The following table gives calculated values for 8 crystals that contain nitrogen: the bulk modulus and transverse speed of sound, obtained with PET-OMAD-S in UPET 0.3.1. Unlike the other columns, the mean atomic mass comes from the formula alone and was not calculated.

```
crystal            bulk modulus (GPa)  mean atomic mass (u)  transverse speed of sound (km/s)
AlB2N3 (Cmc2_1)                   290                    15                               7.6
Sr2CaSbN (P4/mmm)                  53                    70                               3.0
Sc2AlIn2N5 (R-3m)                 195                    42                               4.3
Ga3AlN4 (Pm)                      187                    37                               4.4
YSc2BN4 (I4/mmm)                  159                    31                               4.1
AlIn5Sb4AsN (Pm)                   49                    98                               1.9
LuScIn2N4 (Cm)                    187                    63                               3.6
ZnSiN2 (R-3m)                     259                    30                               4.5
```

The transverse speed of sound mostly follows the bulk modulus: crystals with a higher bulk modulus generally show a higher transverse speed of sound. An exception can be seen in Sc2AlIn2N5 and Ga3AlN4. With a bulk modulus of 195 GPa against 187 GPa, Sc2AlIn2N5 has the higher bulk modulus, and still its transverse speed of sound is lower: 4.3 km/s against 4.4 km/s for Ga3AlN4. Of the crystals in the table, AlB2N3 has the highest bulk modulus (290 GPa) and AlIn5Sb4AsN has the lowest bulk modulus (49 GPa).